The table below lists the band gap and electron affinity of 6 films that contain caesium. All values were calculated with optB88-vdW in CP2K. The crystal structures had been relaxed with PBEsol before these calculations.

```
crystal	crystal structure	film	band gap (eV)	electron affinity (eV)
CsAgCl2(001)	–	14 Å, Ag at the surface	2.109	5.143
CsTlCl2(001)	–	14 Å, Tl at the surface	3.410	2.894
Cs2HfCl6(111)	Fm-3m	17.9 Å	4.283	2.739
CsScF4(100)	I-4m2	4.1 Å	5.979	2.008
CsRbCl2(001)	–	14 Å, Rb at the surface	4.533	1.623
CsCl(001)	–	14 Å, Cs at the surface	4.632	1.279
```

The band gap is largest for CsScF4(100) (5.979 eV) and smallest for CsAgCl2(001) (2.109 eV). Crystals with a larger electron affinity mostly have a smaller band gap, though this is a tendency and not a strict rule. Compare CsScF4(100) with CsRbCl2(001). Although CsScF4(100) has the larger electron affinity (2.008 eV versus 1.623 eV), its band gap of 5.979 eV is larger than the 4.533 eV of CsRbCl2(001).